Listed below are the band gap, effective electron mass and effective hole mass of 11 crystals of space group Fm-3m. All values were calculated with r2SCAN using VASP 6.6.1. The crystal structures were relaxed with PBEsol before these calculations.

```
crystal	band gap (eV)	electron mass (mₑ)	hole mass (mₑ)
Rb2KBiF6	5.3	2.6	2.0
Ba2ZrHfO6	3.9	0.5	1.2
Ba2ScTaO6	3.6	0.6	1.3
Na2ScInF6	2.7	0.8	1.0
Cs2InBiF6	2.2	0.4	0.3
ZrSn2PbO6	2.2	0.3	0.5
Cs2ReCl6	1.8	1.9	2.7
Ca2TiMnO6	1.7	0.6	1.1
Cs2CuBiF6	1.4	0.9	1.4
Cs2AlInH6	0.7	0.5	0.3
Cs2InTlH6	0.4	0.4	0.2
```

The effective electron mass ranges from 0.3 mₑ for ZrSn2PbO6 to 2.6 mₑ for Rb2KBiF6. Crystals with a larger effective hole mass tend to have a larger effective electron mass as well. This does not hold for Ba2ZrHfO6 and Na2ScInF6. The effective hole mass of Ba2ZrHfO6 is larger, 1.2 mₑ against 1.0 mₑ, while its effective electron mass is smaller, 0.5 mₑ against 0.8 mₑ.

Some of these crystals are hypothetical, and calculations of this kind do not show whether all of them can be made.